# Calculated volume per atom and formation energy of crystals that contain nickel

Calculations with PBEsol in VASP provide the volume per atom and formation energy of 12 crystals that contain nickel, which are set out in the table below.

| crystal | structure | volume per atom (Å³) | formation energy (eV/atom) |
|---|---|---|---|
| ScVNi3N5 | Amm2 | 13.7 | 0.0791 |
| Co4Ni5Mo3 | P4/mmm | 11.3 | 0.0023 |
| Ni2PdPt2 | Imm2 | 13.3 | −0.0023 |
| NiCu2Sn | P2_1/m | 13.3 | −0.1003 |
| Ni5AuSn2 | Amm2 | 13.4 | −0.1574 |
| Ni2Ge | Pnma | 11.5 | −0.3702 |
| NiRuSiGe | Pmn2_1 | 13.3 | −0.4975 |
| Co2NiRuSi8 | I4/mmm | 13.2 | −0.5045 |
| CoNi2IrSi8 | R-3m | 13.4 | −0.5219 |
| Zr2HfAl3Ni3 | Amm2 | 15.5 | −0.6636 |
| MgFe4NiO8 | F-43m | 9.3 | −1.4352 |
| BaNi2P2O8 | R-3 | 11.7 | −2.0939 |

Within this set, ScVNi3N5 has the highest formation energy, at 0.0791 eV/atom, whereas BaNi2P2O8 has the lowest formation energy, at −2.0939 eV/atom. The volume per atom offers little guidance as to the formation energy here, since the two show no clear connection across the table. Ni2Ge and BaNi2P2O8 have nearly the same volume per atom, 11.5 Å³ and 11.7 Å³, yet their values of formation energy differ clearly, at −0.3702 eV/atom and −2.0939 eV/atom.